## Crystals that contain silver: calculated bulk modulus, density of states near the Fermi level and shear modulus

The table below gives the bulk modulus, density of states near the Fermi level and shear modulus for 11 crystals that contain silver. All values were obtained from vdW-DF-C09 calculations carried out in SIESTA.

```
crystal	structure	bulk modulus (GPa)	DOS within 0.2 eV of the Fermi level (states/eV per atom)	shear modulus (GPa)
In4CuAg	I422	70	0.39	25.27
LiMg2Ag	Heusler	49	0.34	28.86
LaAg	CsCl type	67	1.06	13.48
MgAlAg2	Heusler	92	0.21	37.60
MgAg	CsCl type	77	0.28	37.17
ZnAg	CsCl type	126	0.24	32.98
InCu2Ag	F-43m	132	0.26	20.22
CdAg	CsCl type	103	0.25	27.44
MgCdAg2	Heusler	86	0.26	29.23
MgScAg2	Heusler	87	0.68	35.26
AgPb	CsCl type	70	0.34	11.35
```

- The bulk modulus and the density of states near the Fermi level are inversely correlated: where the bulk modulus is higher, the density of states near the Fermi level is usually lower.
- For InCu2Ag and MgAlAg2 the trend is reversed: InCu2Ag has the higher bulk modulus of the two (132 GPa against 92 GPa), while its density of states near the Fermi level is higher (0.26 states/eV per atom against 0.21 states/eV per atom).
- Values of the density of states near the Fermi level span the interval between 0.21 states/eV per atom, found for MgAlAg2, and 1.06 states/eV per atom, found for LaAg.